# Summary of band gap and electron affinity for films with (001) faces

The table below gives the calculated band gap and electron affinity of 16 films with (001) faces, obtained with PBEsol in GPAW 26.7.0.

```
crystal,crystal structure,film,band gap (eV),electron affinity (eV)
NaH(001),rock salt,21.5 Å,3.25,0.894
TaFeO4(001),P2_1/c,5.1 Å,0.23,5.724
Ti2SO3(001),–,"9 Å, S at the surface",1.98,5.203
CsAgCl2(001),–,"14 Å, Ag at the surface",2.14,4.897
Ti3SeO5(001),–,"14 Å, Se at the surface",1.57,5.090
Sc3Al2N5(001),–,"11 Å, Al at the surface",0.21,5.166
NaZnF3(001),Pnma,5.4 Å,3.88,3.240
Na3SbSe4(001),I-43m,18.5 Å,1.03,4.592
LuVO4(001),I4_1/a,5.5 Å,2.93,4.489
SnF2(001),P2_12_12_1,12.3 Å,3.44,2.253
ZnSb2O6(001),P4_2/mnm,14.0 Å,0.72,6.429
Si(001),diamond,"5.4 Å, H-capped",1.91,3.453
KNaCl2(001),–,"12 Å, Na at the surface",4.62,2.157
Rh4SbAs3Te4(001),–,"12 Å, Sb at the surface",0.19,4.631
HfO2(001),Pbca,5.0 Å,3.12,4.246
Zn3Cd2F10(001),–,"8 Å, Cd at the surface",2.75,3.739
```

The electron affinity ranges from 0.894 eV for NaH(001) to 6.429 eV for ZnSb2O6(001). In most cases a crystal with a larger electron affinity has a smaller band gap. Compare Ti2SO3(001) and Rh4SbAs3Te4(001): 5.203 eV against 4.631 eV for the electron affinity, but 1.98 eV against 0.19 eV for the band gap, so the band gap of Ti2SO3(001) is larger despite its larger electron affinity. LuVO4(001) and Si(001) are a further exception: LuVO4(001) has the larger electron affinity (4.489 eV against 3.453 eV), yet its band gap is larger (2.93 eV against 1.91 eV). The 4 crystals that contain sodium have a mean electron affinity of 2.721 eV, against 4.610 eV for the rest.